### Sheets that contain germanium: electron affinity and ionisation energy

Here we turn to 20 sheets that contain germanium. Their electron affinity and ionisation energy, as calculated with PBE in VASP 6.6.1, are listed in the table that follows.

\begin{tabular}{lrr}
\hline
crystal & electron affinity (eV) & ionisation energy (eV) \\
\hline
Ge6Te5S & 3.4 & 4.33 \\
Ge4TeSe3 & 3.4 & 4.41 \\
GeSnS2 & 3.1 & 4.77 \\
Ge6Pb2Se5S3 & 3.8 & 4.78 \\
GeSiC2 & 2.6 & 4.93 \\
GeSe2 & 4.4 & 4.94 \\
GeSb2Te4 & 4.1 & 4.94 \\
Ge2AsP & 3.9 & 5.44 \\
SiGe5As3P3 & 3.9 & 5.44 \\
GeBiSbSe4 & 4.8 & 5.56 \\
Ge2Sb2S5 & 4.9 & 5.57 \\
Si5GeAs3P3 & 3.9 & 5.59 \\
Cr2SiGeSe6 & 4.7 & 5.65 \\
GeS2 & 4.3 & 5.68 \\
InGeBiSe4 & 5.0 & 5.69 \\
GeSeS & 5.7 & 5.76 \\
GeBiSbS4 & 4.9 & 5.90 \\
SiGeSn2Se2S6 & 5.7 & 6.25 \\
Zn3SiGe2Cl18 & 5.2 & 7.65 \\
GeO2 & 5.3 & 8.39 \\
\hline
\end{tabular}

Among the crystals, 3 contain tellurium. Their electron affinity averages 3.6 eV, and that of the others averages 4.5 eV. The table suggests that the ionisation energy generally follows the electron affinity: crystals whose electron affinity is larger mostly have an ionisation energy that is higher too. The tendency does not hold for GeSe2 and Si5GeAs3P3. With a larger electron affinity (4.4 eV against 3.9 eV), GeSe2 still has a lower ionisation energy (4.94 eV against 5.59 eV).